### Calculated maximum shift of a host atom and defect formation energy of point defects in crystals that contain indium

The maximum shift of a host atom and defect formation energy in this table belong to 17 point defects in crystals that contain indium and result from calculations with PBE in VASP.

```
crystal      crystal structure                                                defect  max. shift of a host atom (Å)  defect formation energy (eV)
InN                  rock salt                      B interstitial, cell of 33 atoms                            0.7                           3.2
Sc3In2N5                  C2/m                      O interstitial, cell of 31 atoms                            0.6                           0.8
In2Au                   P4/nmm                      O interstitial, cell of 25 atoms                            0.5                          -1.7
TaInO4                    P2/c                          Ta vacancy, cell of 23 atoms                            0.4                          17.6
AlIn3N4                     Pm             N vacancy (site 3 of 4), cell of 31 atoms                            0.3                           1.9
CrInH2O4                    Pm                          In vacancy, cell of 31 atoms                            0.3                           3.3
Ga5InP6                   P3m1             P vacancy (site 1 of 6), cell of 35 atoms                            0.3                           3.3
AlGa4InSb6                P3m1     Sb-on-Ga antisite (site 4 of 4), cell of 36 atoms                            0.3                           1.5
AlGaIn2Sb4                P3m1                   Sb-on-Ga antisite, cell of 32 atoms                            0.3                           1.3
Al3InO6                     R3            Al vacancy (site 1 of 3), cell of 39 atoms                            0.2                          11.2
AlGaIn2N4                   Pm   N vacancy (next to 1 Ga and 3 In), cell of 31 atoms                            0.2                           1.5
InCu2Ag3                 P-6m2                   Cu-on-In antisite, cell of 24 atoms                            0.2                          -0.6
InAlN2                    P3m1             N vacancy (site 4 of 6), cell of 35 atoms                            0.2                           0.9
Ga2In3Sb2P3                R3m     In-on-Ga antisite (site 1 of 2), cell of 30 atoms                            0.1                           0.0
MnIn2FeO6                P-6m2            O vacancy (next to 3 Mn), cell of 29 atoms                            0.1                           3.4
Sc4AlIn2N7                 R3m     In-on-Sc antisite (site 2 of 4), cell of 42 atoms                            0.1                           4.6
Mg5In                    P-62m  Mg vacancy (next to 3 In and 9 Mg), cell of 35 atoms                            0.1                           0.5
```

Of all entries, the Ta vacancy in TaInO4 shows the highest defect formation energy (17.6 eV) and the O interstitial in In2Au the lowest (-1.7 eV). The defect formation energy goes up and down with no clear dependence on the maximum shift of a host atom. Averaged over the 4 crystals that contain oxygen, the defect formation energy comes to 8.9 eV. The other crystals give a mean of 1.3 eV. The defects here are neutral, and the pure elements serve as the reference for the exchanged atoms.